Results for films with (100) faces: electron affinity and minimum direct gap

The table lists the electron affinity and minimum direct gap of 14 films with (100) faces, calculated with HSE06@PBE in GPAW 26.7.0. The geometries come from an earlier relaxation with PBEsol.

| crystal | crystal structure | film | electron affinity (eV) | minimum direct gap (eV) |
|---|---|---|---|---|
| CsHF2(100) | I4/mcm | 9.2 Å | 0.887 | 8.340 |
| Al2B3N5(100) | C2 | 9.4 Å | 1.568 | 5.033 |
| RbLiS(100) | P4/nmm | 6.5 Å | 1.718 | 3.029 |
| Zn2CdTe3(100) | I-4m2 | 4.4 Å | 2.882 | 2.861 |
| SiGe(100) | Imm2 | 7.9 Å, H-capped | 3.091 | 1.884 |
| MgZnHgTe3(100) | Imm2 | 4.5 Å | 3.214 | 2.492 |
| AlGa2As2P(100) | I-4m2 | 4.0 Å | 3.414 | 2.425 |
| Ga3As2P(100) | Pmn2_1 | 4.0 Å | 3.423 | 2.507 |
| ZnCl2(100) | Pna2_1 | 12.8 Å | 3.460 | 4.729 |
| AlGaAg2As2I2(100) | C2 | 12.3 Å | 3.849 | 1.653 |
| GaIn2P3(100) | I-4m2 | 10.1 Å | 3.958 | 1.896 |
| Al2GaP3(100) | I-4m2 | 7.7 Å | 4.039 | 2.538 |
| Al2GaAsP2(100) | Imm2 | 11.7 Å | 4.081 | 2.117 |
| Ga3AsP2(100) | Imm2 | 5.8 Å | 4.726 | 1.493 |

- With 4.726 eV, Ga3AsP2(100) has the largest electron affinity of all, while the electron affinity of CsHF2(100), 0.887 eV, is the smallest in the table.
- As a tendency, the minimum direct gap is smaller in those crystals whose electron affinity is larger.
- The tendency does not hold for Al2GaP3(100) and SiGe(100). Although Al2GaP3(100) has a larger electron affinity (4.039 eV, compared with 3.091 eV), its minimum direct gap is larger: 2.538 eV against 1.884 eV.
- Averaged over the 7 crystals that contain gallium, the electron affinity is 3.927 eV. Over the remaining crystals it is 2.403 eV.